# Table of calculated Fermi velocity, density of states near the Fermi level and mean nearest-neighbour distance: crystals that contain niobium

Listed below are the Fermi velocity, density of states near the Fermi level and mean nearest-neighbour distance of 10 crystals that contain niobium, as calculated with MS2 in VASP 6.6.1.

| crystal | structure | mean Fermi velocity (×10⁵ m/s) | DOS within 0.2 eV of the Fermi level (states/eV per atom) | mean nearest-neighbour distance (Å) |
|---|---|---|---|---|
| NbN | NiAs type | 4.317 | 0.2 | 2.22 |
| NbN | wurtzite | 3.095 | 0.3 | 1.97 |
| TiNbAlC | R3m | 3.441 | 0.3 | 2.32 |
| TiNbGeC | R3m | 4.428 | 0.6 | 2.29 |
| TiNbSiC | R3m | 4.356 | 0.6 | 2.28 |
| NbMo | Cmmm | 7.638 | 0.6 | 2.78 |
| TiNbN2 | P-6m2 | 2.422 | 0.6 | 2.18 |
| NbS | NiAs type | 5.416 | 0.7 | 2.53 |
| ScHf2Nb | Pmm2 | 3.116 | 0.9 | 3.03 |
| Nb3Si | Cu3Au type | 3.384 | 1.0 | 2.86 |

The largest mean nearest-neighbour distance in the table is found for ScHf2Nb (3.03 Å), and the smallest mean nearest-neighbour distance for NbN (wurtzite) (1.97 Å). In most cases, the mean nearest-neighbour distance is larger where the density of states near the Fermi level is higher. The tendency does not hold for TiNbN2 and TiNbAlC. With a density of states near the Fermi level of 0.6 states/eV per atom, TiNbN2 exceeds TiNbAlC (0.3 states/eV per atom), but its mean nearest-neighbour distance, 2.18 Å, is smaller than that of TiNbAlC, 2.32 Å.